A table of band gaps for crystals that contain gallium

I calculated the band gaps of 11 crystals that contain gallium with MS2, using VASP, and the values are collected below. The crystal structures had been relaxed with PBE before these calculations. Only the mean atomic mass is not a calculated quantity here, since it follows from the formula.

| crystal | structure | mean atomic mass (u) | band gap (eV) |
|---|---|---|---|
| Al2GaN3 | Cm | 27.62 | 3.320 |
| Sc4Al2GaN7 | I4mm | 28.68 | 0.648 |
| AlGaIn2N4 | P3m1 | 47.80 | 0.415 |
| Sr2GaAgO4 | P4/mmm | 52.10 | 1.684 |
| Lu4Al3GaO12 | R3 | 52.13 | 4.073 |
| CsGaS2 | C2/c | 66.69 | 3.580 |
| Ga3In2As3P2 | Imm2 | 72.55 | 0.482 |
| MnGaNiSn | F-43m | 75.52 | 0.000 |
| Ga3In2Sb2As3 | Imm2 | 90.71 | 0.000 |
| Ga7Sb6As | R3m | 92.40 | 0.000 |
| GaInBi2 | P4/mmm | 150.63 | 0.000 |

Broadly, the mean atomic mass falls as the band gap rises across the table, though not in every case. An exception to this tendency: Lu4Al3GaO12 has a band gap of 4.073 eV, above the 0.648 eV of Sc4Al2GaN7, but its mean atomic mass (52.13 u) is higher than that of Sc4Al2GaN7 (28.68 u). I also see the tendency broken for CsGaS2 against AlGaIn2N4. With 3.580 eV, CsGaS2 has a larger band gap than AlGaIn2N4 (0.415 eV), while its mean atomic mass (66.69 u) is higher than that of AlGaIn2N4 (47.80 u).